Point defects in crystals that contain arsenic, defect formation energy, maximum shift of a host atom and outward shift of the neighbours

This entry lists 12 point defects in crystals that contain arsenic together with their defect formation energy, maximum shift of a host atom and outward shift of the neighbours, which I obtained from PBEsol calculations in GPAW.

| crystal | crystal structure | defect | defect formation energy (eV) | max. shift of a host atom (Å) | mean outward shift of neighbours (Å) |
|---|---|---|---|---|---|
| Al4AsP3 | Cm | P vacancy (site 3 of 3), cell of 31 atoms | 4.0 | 0.62 | -0.177 |
| GaAlAs2 | Cm | As vacancy (site 2 of 4), −0.8% biaxial strain in the (100) plane, cell of 31 atoms | 3.3 | 0.47 | -0.190 |
| Al2GaAs3 | P3m1 | As vacancy (next to 1 Al and 3 Ga), cell of 23 atoms | 3.1 | 0.53 | -0.201 |
| AlInAsP | Pmm2 | As vacancy, cell of 31 atoms | 2.9 | 0.53 | -0.242 |
| BAs | zinc blende | B-on-As antisite, cell of 32 atoms | 2.5 | 0.25 | -0.251 |
| Ga3AlAs4 | Pmm2 | As-on-Al antisite, cell of 32 atoms | 2.3 | 0.14 | 0.127 |
| B3SbAsP | P3m1 | B vacancy (next to 1 As and 3 P), cell of 23 atoms | 2.1 | 0.09 | 0.043 |
| AlGa5As6 | R3 | As-on-Ga antisite (site 1 of 3), cell of 24 atoms | 1.9 | 0.13 | 0.118 |
| Ga3Sb2As | P3m1 | Ga-on-As antisite, cell of 24 atoms | 1.4 | 0.08 | -0.049 |
| Al2In2SbAs3 | R3m | In-on-Sb antisite, cell of 32 atoms | 0.8 | 0.16 | -0.027 |
| Ge3As4 | P31c | As-on-Ge antisite (site 2 of 2), cell of 28 atoms | 0.2 | 0.36 | 0.070 |
| Al3Ga2As5 | R3m | Al-on-Ga antisite (site 1 of 2), cell of 30 atoms | -0.3 | 0.01 | -0.005 |

On the whole, the maximum shift of a host atom is larger where the defect formation energy is higher. An exception I find is the B vacancy in B3SbAsP, whose defect formation energy (2.1 eV) is higher than that of the As-on-Ge antisite in Ge3As4 (0.2 eV) while its maximum shift of a host atom (0.09 Å) is smaller than that of the As-on-Ge antisite in Ge3As4 (0.36 Å).

All defects here are neutral. Their energies refer to exchanging atoms with the pure elements.